Results for crystals of space group P4/mmm: degree of spin polarisation near the Fermi level, density of states near the Fermi level and maximum atomic spin moment

We computed degree of spin polarisation near the Fermi level, density of states near the Fermi level and maximum atomic spin moment with WC in FLEUR for 7 crystals of space group P4/mmm, and the table gives the results. Before these calculations, the crystal structures were relaxed with a different method, PBEsol.

| crystal | degree of spin polarisation (%) | DOS within 0.2 eV of the Fermi level (states/eV per atom) | max. spin moment of an atom (μB) |
|---|---|---|---|
| La2VNiO6 | 51.53 | 0.374 | 0.88 |
| FePt | 33.33 | 0.637 | 2.84 |
| Mn6ZnGaC2 | 42.28 | 0.834 | 2.08 |
| Co7Cu | 72.93 | 1.118 | 1.70 |
| FeCoNi6 | 75.51 | 1.263 | 2.81 |
| CoNi6Pd | 73.87 | 1.355 | 1.80 |
| Co7Ru | 28.00 | 1.435 | 1.69 |

The highest density of states near the Fermi level in the table belongs to Co7Ru (1.435 states/eV per atom), the lowest to La2VNiO6 (0.374 states/eV per atom). Sorting the table by degree of spin polarisation near the Fermi level does not bring the density of states near the Fermi level into any clear order. The 4 crystals that contain cobalt have a mean density of states near the Fermi level of 1.293 states/eV per atom, and the others one of 0.615 states/eV per atom.